Maximum atomic spin moment, formation energy, volume per atom and density of crystals that contain titanium

For 7 crystals that contain titanium, the maximum atomic spin moment, formation energy, volume per atom and density were calculated with PBEsol using Quantum ESPRESSO, and the results are given below.

| crystal | max. spin moment of an atom (μB) | formation energy (eV/atom) | volume per atom (Å³) | density (g/cm³) |
|---|---|---|---|---|
| TiV3W8 (P-4m2) | 0.57 | 0.347 | 16.38 | 14.12 |
| TiMnSb (P6_3/mmc) | 2.31 | −0.223 | 15.93 | 7.80 |
| TiFe2 (P6_3/mmc) | 0.93 | −0.321 | 11.87 | 7.44 |
| ScTiAlBiO6 (R3) | 0.13 | −2.610 | 11.29 | 6.25 |
| TiAl2GaO6 (R3) | 0.66 | −2.690 | 9.39 | 4.73 |
| HfTiNbGeO8 (P222) | 0.30 | −2.758 | 10.03 | 7.17 |
| Hf2TiNbO8 (Cmm2) | 0.34 | −3.204 | 11.75 | 7.37 |

At 16.38 Å³, TiV3W8 showed the largest volume per atom of the table. TiAl2GaO6 showed the smallest volume per atom, at 9.39 Å³. Crystals with a higher density mostly had a larger volume per atom as well. HfTiNbGeO8 and ScTiAlBiO6 did not follow this tendency. HfTiNbGeO8 had the higher density of the two (7.17 g/cm³ against 6.25 g/cm³), but its volume per atom of 10.03 Å³ was smaller than the 11.29 Å³ of ScTiAlBiO6. Density was obtained as the mean atomic mass divided by the volume per atom. With the mass in u and the volume in Å³, the quotient was multiplied by 1.6605 to give g/cm³.